Crystals of three elements: density of states near the Fermi level and degree of spin polarisation near the Fermi level

We calculated the density of states near the Fermi level and degree of spin polarisation near the Fermi level of 11 crystals of three elements with LDA, using CP2K 2026.2. The values are collected below. The crystal structures were relaxed beforehand with PBEsol. Unlike the other columns, the mean atomic mass needs no calculation and follows from the formula.

| crystal | structure | DOS within 0.2 eV of the Fermi level (states/eV per atom) | degree of spin polarisation (%) | mean atomic mass (u) |
|---|---|---|---|---|
| Zn3CuO4 | Cm | 0.3 | 93 | 40 |
| MnNiSb | half-Heusler | 0.2 | 97 | 78 |
| AlFe3H | Pm-3m | 0.7 | 85 | 39 |
| FeNiB | Fmmm | 0.8 | 15 | 42 |
| MgFe2O3 | I4/mmm | 0.3 | 99 | 31 |
| LaFeO3 | cubic perovskite | 0.4 | 55 | 49 |
| Mn2CuSn | Ama2 | 0.8 | 17 | 73 |
| Mn3InO6 | R3 | 0.3 | 100 | 38 |
| MnFe2Co | P4mm | 0.8 | 46 | 56 |
| Zr2VN3 | Immm | 0.5 | 27 | 46 |
| YMnAl | P4/nmm | 0.9 | 25 | 57 |

Crystals with a higher density of states near the Fermi level mostly have a lower degree of spin polarisation near the Fermi level. An exception appears with Mn3InO6, whose density of states near the Fermi level of 0.3 states/eV per atom exceeds that of MnNiSb (0.2 states/eV per atom). Its degree of spin polarisation near the Fermi level, 100 %, is nevertheless higher than that of MnNiSb, 97 %. The degree of spin polarisation near the Fermi level is highest for Mn3InO6 and lowest for FeNiB, with values of 100 % and 15 %.